Table of transverse speed of sound and maximum zone-centre phonon frequency without LO shift for crystals that contain indium

For 18 crystals that contain indium, we worked out the transverse speed of sound and maximum zone-centre phonon frequency without LO shift. The method was PET-OMAD-S, and the program was UPET 0.3.1. The table shows the values.

<table>
<tr><th>crystal</th><th>transverse speed of sound (km/s)</th><th>max. phonon at Γ, no LO shift (cm⁻¹)</th></tr>
<tr><td>GaInP2 (P-4m2)</td><td>2.8</td><td>329.64</td></tr>
<tr><td>In2AsP (I-42d)</td><td>2.3</td><td>317.93</td></tr>
<tr><td>Ba2VInO6 (P4/mmm)</td><td>3.4</td><td>735.47</td></tr>
<tr><td>YIn4N5 (I4/m)</td><td>3.5</td><td>527.75</td></tr>
<tr><td>LuIn3 (Cu3Au type)</td><td>1.5</td><td>135.70</td></tr>
<tr><td>Sc3InC (Pm-3m)</td><td>4.1</td><td>433.06</td></tr>
<tr><td>In3As2P (I-4m2)</td><td>2.2</td><td>299.13</td></tr>
<tr><td>LuAl2InAs4 (P4/mmm)</td><td>2.0</td><td>207.74</td></tr>
<tr><td>In3SbAsP (P3m1)</td><td>2.0</td><td>301.05</td></tr>
<tr><td>ZrInNi2 (Heusler)</td><td>2.5</td><td>199.40</td></tr>
<tr><td>Sc4InN5 (C2/m)</td><td>5.0</td><td>595.51</td></tr>
<tr><td>Al2In (I4/mmm)</td><td>1.5</td><td>257.30</td></tr>
<tr><td>In4SbAs3 (P3m1)</td><td>2.0</td><td>210.21</td></tr>
<tr><td>GaInS3 (P6_3/mmc)</td><td>2.4</td><td>365.96</td></tr>
<tr><td>Y2Sc2InN5 (I4/mmm)</td><td>4.5</td><td>643.03</td></tr>
<tr><td>BaHfInGe2 (Cmmm)</td><td>1.6</td><td>239.35</td></tr>
<tr><td>GaIn3P4 (P-43m)</td><td>2.6</td><td>326.24</td></tr>
<tr><td>AlIn2Sb2P (P3m1)</td><td>2.2</td><td>316.59</td></tr>
</table>

Of the crystals in the table, 3 contain scandium. On average, their transverse speed of sound is 4.5 km/s. For the remaining ones it is 2.3 km/s. The transverse speed of sound and the maximum zone-centre phonon frequency without LO shift tend to rise together. A crystal with a higher transverse speed of sound usually has a higher maximum zone-centre phonon frequency without LO shift too. The trend does not hold for ZrInNi2 and In3SbAsP. ZrInNi2 has a transverse speed of sound of 2.5 km/s and In3SbAsP one of 2.0 km/s. Still, the maximum zone-centre phonon frequency without LO shift of ZrInNi2 is lower: 199.40 cm⁻¹ against 301.05 cm⁻¹. LuAl2InAs4 and Al2In are also an exception. LuAl2InAs4 has the higher transverse speed of sound (2.0 km/s against 1.5 km/s), but its maximum zone-centre phonon frequency without LO shift is lower (207.74 cm⁻¹ against 257.30 cm⁻¹).